This table gives computed volumes per atom for 12 crystals that contain mercury. The calculations used LDA as implemented in VASP 6.6.1. We list the mean atomic mass for reference. It derives from the formula, not from the calculations. With LDA, volumes tend to come out slightly smaller than measured, and densities slightly too high.

| crystal | structure | mean atomic mass (u) | volume per atom (Å³) |
|---|---|---|---|
| Hg3SiTe | Pmmm | 151.5 | 24.0 |
| ZnHg3Pt3Sn | Pmm2 | 171.4 | 17.6 |
| ScHg3C | Pm-3m | 131.7 | 19.3 |
| HgPtSi2 | P-3m1 | 113.0 | 18.4 |
| LiHg3 | P6_3/mmc | 152.2 | 19.4 |
| Mg3BeHg3Se7 | R3m | 88.3 | 25.3 |
| Zn3HgSe4 | P-43m | 89.1 | 23.2 |
| MgHgTeSe | P4/mmm | 107.9 | 23.8 |
| Hg2GeSe4 | Aem2 | 112.8 | 25.2 |
| Mg3HgTe4 | P-43m | 98.0 | 32.7 |
| AlCu5Hg2 | I4/mmm | 93.2 | 13.5 |
| Hg4Te2SeS | Pm | 146.1 | 30.0 |

The volume per atom spans from 13.5 Å³ for AlCu5Hg2 to 32.7 Å³ for Mg3HgTe4. We find no clear trend between the volume per atom and the mean atomic mass. The 4 crystals that contain tellurium have a mean volume per atom of 27.6 Å³. The remaining crystals average 20.2 Å³.